### Lattice parameter b, formation energy, mean nearest-neighbour distance and band gap across crystals of space group P-1

Here are lattice parameter b, formation energy, mean nearest-neighbour distance and band gap for 12 crystals of space group P-1. All values come from HSE06 calculations run in the unnamed plane-wave code.

| crystal | b (Å) | formation energy (eV/atom) | mean nearest-neighbour distance (Å) | band gap (eV) |
|---|---|---|---|---|
| TaVO5 | 5.4272 | -2.571 | 1.78 | 3.27 |
| MgMnW2O8 | 5.7361 | -2.305 | 1.87 | 3.35 |
| Nb2Cu3O8 | 5.4534 | -1.810 | 1.90 | 2.92 |
| Y2Sc4As3Te3 | 7.0035 | -1.577 | 2.79 | 0.00 |
| ZrHfSi4 | 5.1764 | -0.649 | 2.56 | 0.00 |
| Al3GaAs2P2 | 7.8835 | -0.362 | 2.36 | 1.03 |
| AlGa3As2P2 | 7.8780 | -0.340 | 2.36 | 1.07 |
| Al2AgAu | 6.5718 | -0.230 | 2.63 | 0.00 |
| Na4Ag5P3 | 7.2586 | -0.146 | 2.51 | 1.04 |
| TiTa8NbMo2 | 5.4375 | -0.065 | 2.75 | 0.00 |
| ZrHfPb4 | 6.1071 | -0.038 | 3.07 | 0.00 |
| ZrTa8Nb | 5.5318 | 0.058 | 2.84 | 0.00 |

ZrHfPb4 comes out with the largest mean nearest-neighbour distance, 3.07 Å. The smallest mean nearest-neighbour distance belongs to TaVO5, at 1.78 Å. In most cases the crystal with the larger mean nearest-neighbour distance has the smaller band gap. Compare MgMnW2O8 with TaVO5: mean nearest-neighbour distance is 1.87 Å and 1.78 Å, band gap is 3.35 eV and 3.27 eV. So MgMnW2O8 has the larger mean nearest-neighbour distance but the larger band gap. One caveat: calculations of this type can't tell whether all of these crystals can be made, and some are only on paper.